**Calculated mean nearest-neighbour distance, formation energy and band gap for crystals that contain indium**

Below are 11 crystals that contain indium. For each, the table gives mean nearest-neighbour distance, formation energy and band gap as calculated with LDA in GPAW.

```
crystal	mean nearest-neighbour distance (Å)	formation energy (eV/atom)	band gap (eV)
LiIn2Ir (Heusler)	2.760	-0.3638	0.000
LaIn3 (Cu3Au type)	3.285	-0.5459	0.000
In2Cu3Ag3 (Pmm2)	2.686	0.0048	0.000
AlInSbN (R3m)	2.135	-0.0861	0.000
InCuAu2 (P3m1)	2.683	0.0405	0.000
AlGaIn2Sb4 (I-42m)	2.673	-0.1105	0.194
GaInSe2 (R3m)	2.531	-0.4983	0.277
GaInSe2 (P-3m1)	2.530	-0.4957	0.384
ScInS3 (P6_3/mmc)	2.497	-1.2370	0.842
ScInN2 (P3m1)	2.086	-1.0621	1.597
LiInO2 (P4_12_12)	1.948	-1.8928	1.760
```

Band gap and formation energy tend to move in opposite directions. Where the band gap is larger, the formation energy is mostly lower. Compare AlGaIn2Sb4 with LaIn3. AlGaIn2Sb4 has the larger band gap (0.194 eV against 0.000 eV), but its formation energy is higher (-0.1105 eV/atom against -0.5459 eV/atom).